This table brings together 12 point defects in crystals that contain nitrogen and reports their maximum gap near the Fermi level and maximum atomic spin moment, which we compute with AM05 in VASP 6.6.1. Before these calculations, the crystal structures had been relaxed with r2SCAN.

```
crystal     crystal structure                                      defect  max. gap near the Fermi level (eV)  max. spin moment of an atom (μB)
CuBC4N4                 P-43m                  Cd-doped, cell of 40 atoms                                2.92                               0.0
Mg3BN3                 P4/mmm            B interstitial, cell of 57 atoms                                0.61                               0.1
Ge2N2O                 Cmc2_1                  In-doped, cell of 40 atoms                                2.61                               0.2
YScInN3                    Cm                   C-doped, cell of 24 atoms                                0.58                               0.2
AlN               zinc blende                   C-doped, cell of 54 atoms                                2.38                               0.3
NaCNO                     R3m                 N vacancy, cell of 51 atoms                                4.28                               0.3
AgBC4N4                 P-43m                  Se-doped, cell of 40 atoms                                2.57                               0.3
MgCN2                    R-3m                  In-doped, cell of 64 atoms                                2.20                               0.3
Mg2SiGeN4                P2_1                  Bi-doped, cell of 32 atoms                                1.32                               0.4
SiGe3Sn2N8                R3m  Sn vacancy (6-fold site), cell of 27 atoms                                0.71                               0.4
Sc3Al2GaN6                 R3                Sc vacancy, cell of 23 atoms                                1.78                               0.5
SiN2                     Pa-3                   W-doped, cell of 48 atoms                                2.30                               1.5
```

C-doped YScInN3 has the smallest maximum gap near the Fermi level of the set and the N vacancy in NaCNO the largest, with 0.58 eV and 4.28 eV. The maximum gap near the Fermi level varies from crystal to crystal without any evident link to the maximum atomic spin moment. A mean maximum gap near the Fermi level of 2.99 eV characterizes the 4 crystals that contain carbon, while the remaining crystals average 1.54 eV.